Calculated elastic constant C11, elastic constant C12 and volume per atom of crystals with the antifluorite structure

This table collects elastic constant C11, elastic constant C12 and volume per atom for 8 crystals with the antifluorite structure, each calculated with PET-OMAD-S in UPET.

| crystal | C11 (GPa) | C12 (GPa) | volume per atom (Å³) |
|---|---|---|---|
| In2Cd | 45 | 35.95 | 26.55 |
| Al2Cu | 159 | 68.90 | 15.66 |
| K2Te | 22 | 7.98 | 44.17 |
| Li2Te | 44 | 19.41 | 22.34 |
| Na2Te | 31 | 13.19 | 31.80 |
| Hg2Ge | 54 | 59.84 | 23.65 |
| Rb2Te | 21 | 8.04 | 49.92 |
| Ca2Ge | 66 | 15.57 | 29.98 |

Of all entries, Rb2Te has the largest volume per atom (49.92 Å³) and Al2Cu the smallest (15.66 Å³). On the whole, volume per atom runs against elastic constant C12: where the elastic constant C12 is higher, the volume per atom tends to be smaller. The trend does not hold for In2Cd and Li2Te. Although the elastic constant C12 of In2Cd is higher (35.95 GPa versus 19.41 GPa), its volume per atom is larger (26.55 Å³ versus 22.34 Å³). Split by whether they contain tellurium, the crystals differ in mean volume per atom: 37.06 Å³ for those 4, 23.96 Å³ for the others. The volume per atom increases step by step along Li2Te 22.34 Å³, Na2Te 31.80 Å³, K2Te 44.17 Å³, Rb2Te 49.92 Å³, in which a single element moves down its group.